**Crystals of space group R3: density, lattice parameter c and maximum atomic spin moment**

For 6 crystals of space group R3, the density, lattice parameter c and maximum atomic spin moment were calculated with rev-vdW-DF2 using VASP 6.6.1, and the results are given below.

| crystal | density (g/cm³) | c (Å) | max. spin moment of an atom (μB) |
|---|---|---|---|
| MnSnCl6 | 3.2 | 17.51 | 4.39 |
| MnSiCl6 | 2.7 | 16.98 | 4.38 |
| MnGeCl6 | 3.0 | 17.19 | 4.37 |
| TiCrCl6 | 2.8 | 17.17 | 2.99 |
| MnPbCl6 | 3.9 | 15.96 | 2.80 |
| TiNiCl6 | 3.0 | 17.10 | 1.39 |

No clear relation between the density and the maximum atomic spin moment is seen in this table. For the series MnSiCl6 2.7 g/cm³, MnGeCl6 3.0 g/cm³, MnSnCl6 3.2 g/cm³, MnPbCl6 3.9 g/cm³, where only one element changes down its group, the density is found to increase monotonically. Of all entries, MnPbCl6 has the highest density, at 3.9 g/cm³, and MnSiCl6 the lowest, at 2.7 g/cm³.